Young's modulus, Debye temperature and elastic constant C11 of crystals that contain mercury

For 11 crystals that contain mercury, the Young's modulus, Debye temperature and elastic constant C11 were obtained from MACE-MPA-0 calculations in MACE and are collected in the following table.

```
crystal       structure  Young's modulus (GPa)  elastic Debye temperature (K)  C11 (GPa)
Zn2BeHgS4          P3m1                   74.9                            297      101.7
MgHgS2              R3m                   45.5                            214       83.8
Y4CdAgHg2          R-3m                   69.8                            207      102.2
TaHg3        Cu3Au type                  103.5                            190      142.8
YHg           CsCl type                   63.0                            180       83.2
CaHg          CsCl type                   45.1                            172       50.8
Cd4HgSe2S3          R3m                   35.6                            172       67.4
CdHg4S5           I-4m2                   40.8                            168       75.7
ZnCdHgTe3          P3m1                   38.0                            157       60.1
Hg5Se2S3            R3m                   36.7                            150       62.2
MgCdHg8Se10        P3m1                   34.9                            147       57.9
```

A higher Debye temperature is generally accompanied by a higher Young's modulus, although the trend is not strict. An exception is found for MgHgS2 and TaHg3. The Debye temperature of MgHgS2 is higher (214 K against 190 K), yet its Young's modulus is lower (45.5 GPa against 103.5 GPa). Averaged over the 3 crystals that contain selenium, the Young's modulus is 35.7 GPa. For the rest of the table, the average is 60.1 GPa.